**Calculated surface energy and density of states near the Fermi level across films with (100) faces that contain molybdenum**

The table lists 10 films with (100) faces that contain molybdenum. For each one it gives the surface energy and density of states near the Fermi level. All values were calculated with PBEsol in GPAW.

| crystal | crystal structure | film | surface energy (J/m²) | DOS within 0.2 eV of the Fermi level (states/eV per atom) |
|---|---|---|---|---|
| TiMo(100) | Cmmm | 9.4 Å | 2.714 | 1.276 |
| Ti2Mo5(100) | C2/m | 9.8 Å | 2.837 | 0.937 |
| W2Mo3(100) | C2/m | 7.0 Å | 3.627 | 0.877 |
| In2WMoAs2(100) | C2/m | 18.7 Å | 0.729 | 0.835 |
| WMoN2(100) | Imm2 | 4.3 Å | 2.343 | 0.657 |
| ZrMoTe8(100) | P422 | 12.9 Å | 0.244 | 0.648 |
| W4Mo(100) | C2/m | 19.3 Å | 3.761 | 0.604 |
| TaMoC2(100) | Imm2 | 5.9 Å | 3.209 | 0.505 |
| WMoO4(100) | Cmmm | 10.5 Å | 1.951 | 0.416 |
| Ti2Mo2CN3(100) | Imm2 | 5.7 Å | 2.646 | 0.386 |

Knowing the surface energy of a crystal in this table tells you little about its density of states near the Fermi level.